For 16 point defects in crystals that contain silicon we calculated the change in volume per atom and distance to the site's neighbours with MACE-MPA-0, using MACE, and the results are collected in the following table.

```
crystal	crystal structure	defect	change in volume (%)	mean distance to neighbours (Å)
CoMoSi	half-Heusler	12.5% Ru	1.9	2.504
ZrHfTi2Si8	Cm	V-doped, cell of 24 atoms	-1.0	2.657
Si5GeN8	Pm	10% Sb	4.0	1.962
SiGe5N8	R-3m	Al-doped, cell of 28 atoms	-0.4	1.915
Si4GeSn	P3m1	As-doped, cell of 36 atoms	-1.4	2.469
Si7Ge	Amm2	As-doped, cell of 32 atoms	-0.3	2.446
Si6SnC7	R3m	5.56% Ga	0.9	2.048
BaSrSi4	P-3m1	Ni-doped, cell of 24 atoms	-1.3	2.240
Si7Ge5	R3	14.3% P	-2.1	2.383
TiPtSi2	Pmn2_1	6.25% Ge	0.5	2.641
Si5Sn	I-4m2	Sb-doped, cell of 30 atoms	-0.2	2.620
WMoSi4	P4/mmm	Mn-doped, cell of 24 atoms	-1.2	2.578
TaSi4C5	P3m1	Ti-doped, cell of 40 atoms	-0.5	2.061
NiPtSi2	Pm	16.7% Ge	2.2	2.729
Si5Ge	I-4m2	Al-doped, cell of 30 atoms	1.1	2.455
SiGe2Sn	Pm	8.33% Sb	2.0	2.766
```

The change in volume per atom does not follow the distance to the site's neighbours in any obvious direction for this set. Compare As-doped Si4GeSn and Al-doped Si5Ge. Their distances to the site's neighbours are close, at 2.469 Å and 2.455 Å, while the change in volume per atom is -1.4 % for As-doped Si4GeSn and 1.1 % for Al-doped Si5Ge.